## Calculated lattice parameter a and density of states near the Fermi level of crystals of space group Amm2

Calculated with BEEF-vdW in VASP, the lattice parameter a and density of states near the Fermi level of 7 crystals of space group Amm2 are collected in the table below.

<table>
<tr><th>crystal</th><th>a (Å)</th><th>DOS within 0.2 eV of the Fermi level (states/eV per atom)</th></tr>
<tr><td>Nb2PtW</td><td>4.396</td><td>1.054</td></tr>
<tr><td>La2InSi</td><td>4.290</td><td>1.048</td></tr>
<tr><td>La2ZnSi</td><td>4.209</td><td>0.963</td></tr>
<tr><td>La2AlSi</td><td>4.129</td><td>0.960</td></tr>
<tr><td>La2SiGe</td><td>4.065</td><td>0.935</td></tr>
<tr><td>PtWMo2</td><td>3.977</td><td>0.862</td></tr>
<tr><td>PtRu2W</td><td>3.873</td><td>0.831</td></tr>
</table>

Without a single exception, every crystal holds the same rank in lattice parameter a as in density of states near the Fermi level. At the top of the density of states near the Fermi level range sits Nb2PtW with 1.054 states/eV per atom. At the bottom is PtRu2W with 0.831 states/eV per atom.